We calculated volume per atom, density and formation energy for 13 crystals that contain aluminium. The method was SevenNet-0 and the program was SevenNet 0.13.0. The results are collected in the table below. One column needs no calculation at all. The mean atomic mass comes straight from the chemical formula.

```
crystal,mean atomic mass (u),volume per atom (Å³),density (g/cm³),formation energy (eV/atom)
AlSbAsP (P3m1),64,26.94,3.924,-0.20
Mg10AlBi (C2),40,22.99,2.883,-0.01
Al4GaB3As8 (Cm),51,19.72,4.259,-0.12
Zn3AlAg3Sn (Pm),83,18.25,7.567,-0.01
Al3Cu (Cu3Au type),36,15.02,3.993,-0.03
Al2Ni (antifluorite),38,14.86,4.196,-0.52
AlBSbN (R3m),43,14.11,5.107,-0.25
Al2CuPtRu2 (P4mm),86,13.59,10.486,-0.43
AlGaIn2N4 (Aem2),48,13.46,5.897,-0.43
Al8Ni2Cu4IrRu (Immm),55,13.10,6.978,-0.54
Al5CoNi2CuIr (Pm),57,12.70,7.414,-0.64
Al3GaIn2N6 (P31m),39,12.54,5.124,-0.72
Sr2TaAlO6 (P4/mmm),48,12.38,6.425,-3.06
```

On the whole, a larger volume per atom goes with a higher formation energy in this table. A few crystals may not follow this. Not every pair fits. Compare AlSbAsP (volume per atom 26.94 Å³, formation energy −0.20 eV/atom) with Zn3AlAg3Sn (volume per atom 18.25 Å³, formation energy −0.01 eV/atom). The volume per atom is larger for AlSbAsP, and yet the formation energy is lower. Al3GaIn2N6 and Sr2TaAlO6 have nearly the same volume per atom, 12.54 Å³ and 12.38 Å³. Their values of formation energy, however, differ clearly: −0.72 eV/atom against −3.06 eV/atom.